This memo covers 13 crystals of two elements. For each one the table gives density, longitudinal speed of sound, Poisson's ratio and maximum zone-centre phonon frequency without LO shift, as calculated with EAM in LAMMPS 22 Jul 2025.

| crystal | structure | density (g/cm³) | longitudinal speed of sound (km/s) | Poisson's ratio | max. phonon at Γ, no LO shift (cm⁻¹) |
|---|---|---|---|---|---|
| ZrFe2 | cubic Laves | 8.213 | 6.48 | 0.29 | 398.9 |
| FePd | WC type | 10.122 | 4.68 | 0.37 | 239.7 |
| Ag2Pd7 | P-31m | 11.710 | 4.41 | 0.38 | 183.8 |
| Fe5Pd | P-3m1 | 8.551 | 4.52 | 0.35 | 252.0 |
| Ta3Mo2 | Fmmm | 14.404 | 4.80 | 0.33 | 248.0 |
| Co2Ag | I4/mmm | 9.374 | 4.85 | 0.35 | 250.6 |
| CoAg2 | I4/mmm | 10.014 | 4.39 | 0.34 | 212.3 |
| Ta4W5 | P-3m1 | 18.163 | 4.66 | 0.31 | 186.7 |
| CuPt8 | I4/mmm | 20.599 | 4.28 | 0.38 | 183.7 |
| CuAg | Pmmn | 9.532 | 3.95 | 0.38 | 201.8 |
| Ta2Mo3 | I4/mmm | 13.100 | 5.21 | 0.32 | 211.9 |
| TaW6 | C2/m | 18.923 | 5.02 | 0.29 | 216.9 |
| Fe3Pt5 | Pm | 17.666 | 4.13 | 0.37 | 254.8 |

In most cases a higher Poisson's ratio goes along with a lower longitudinal speed of sound. The trend breaks for FePd and CoAg2. With 0.37 against 0.34, the Poisson's ratio of FePd is higher, while its longitudinal speed of sound of 4.68 km/s is higher than the 4.39 km/s of CoAg2.